### Density of states near the Fermi level and work function across a set of films that contain barium

Using VASP 6.6.1 with PBE, I calculated the density of states near the Fermi level and work function of 9 films that contain barium, as listed below. The structures were not relaxed in these runs, as that had already been done with PBEsol.

| crystal | crystal structure | film | DOS within 0.2 eV of the Fermi level (states/eV per atom) | work function (eV) |
|---|---|---|---|---|
| BaNi2As2(001) | C2/m | 11.7 Å | 0.66 | 4.1 |
| Ba2TiNbS6(10-10) | P-3m1 | 17.5 Å | 0.11 | 3.7 |
| Ba5Mg3In2Ge5(100) | – | 12 Å, In at the surface | 0.37 | 3.2 |
| Ba6SiGe3As2(010) | – | 8 Å, As at the surface | 0.90 | 3.1 |
| Ba6SiGe3Pb2(010) | – | 8 Å, Pb at the surface | 0.95 | 3.1 |
| BaSr(010) | – | 13 Å, Ba at the surface | 1.20 | 2.6 |
| Ba4Sr(100) | I4/m | 16.2 Å | 1.31 | 2.3 |
| KBaSr2(010) | – | 13 Å, K at the surface | 1.17 | 2.3 |
| BaHfO2(11-20) | R3m | 7.3 Å | 0.68 | 2.3 |

In terms of density of states near the Fermi level, Ba4Sr(100) was at the top with 1.31 states/eV per atom and Ba2TiNbS6(10-10) at the bottom with 0.11 states/eV per atom. The density of states near the Fermi level and the work function tended to move in opposite directions: where the density of states near the Fermi level was higher, the work function was mostly smaller.

This did not hold for Ba6SiGe3Pb2(010) compared with BaHfO2(11-20). With a higher density of states near the Fermi level of 0.95 states/eV per atom against 0.68 states/eV per atom, Ba6SiGe3Pb2(010) still had a larger work function, 3.1 eV against 2.3 eV. I split the table into the 3 crystals that contain strontium and the remainder. The mean density of states near the Fermi level was 1.23 states/eV per atom for the first group and 0.61 states/eV per atom for the second.